The table below lists the linear thermal expansion coefficient at 300 K, Grüneisen parameter and density of 11 crystals of space group C2/m, all calculated with PET-OMAD-S in UPET.

\begin{tabular}{lrrr}
\hline
crystal & linear thermal expansion at 300 K (×10⁻⁶/K) & Grüneisen parameter at 300 K & density (g/cm³) \\
\hline
Ca6AsP2I3 & 23 & 1.611 & 3.6 \\
Na3Lu2YS6 & 5 & 0.385 & 4.5 \\
K3La2YTe6 & 19 & 1.332 & 4.7 \\
Sc2GaCu3O6 & 3 & 0.440 & 5.1 \\
BaMg2BiAs & 16 & 1.394 & 5.2 \\
Al2InCu3O6 & 7 & 1.066 & 5.7 \\
Ga2O3 & 6 & 1.009 & 5.9 \\
La4SeSO4 & 10 & 1.496 & 6.1 \\
AlIn2Cu3O6 & 7 & 1.083 & 6.1 \\
Lu2Si2O7 & -2 & -0.325 & 6.1 \\
YTlTeS & 16 & 1.339 & 6.6 \\
\hline
\end{tabular}

Ca6AsP2I3 has the largest linear thermal expansion coefficient at 300 K in the table, at 23 ×10⁻⁶/K, and Lu2Si2O7 has the smallest linear thermal expansion coefficient at 300 K, at -2 ×10⁻⁶/K. Broadly, where the linear thermal expansion coefficient at 300 K is larger, the Grüneisen parameter is larger too. One exception is given by K3La2YTe6 and La4SeSO4: the linear thermal expansion coefficient at 300 K is larger for K3La2YTe6 (19 ×10⁻⁶/K) than for La4SeSO4 (10 ×10⁻⁶/K), while the Grüneisen parameter is smaller for K3La2YTe6 (1.332) than for La4SeSO4 (1.496). Of the crystals listed, 6 contain oxygen. Their linear thermal expansion coefficient at 300 K averages 5 ×10⁻⁶/K, against 16 ×10⁻⁶/K for the remaining ones.

Whether all of these crystals can actually be made is not something these calculations can answer, and some of them are purely hypothetical.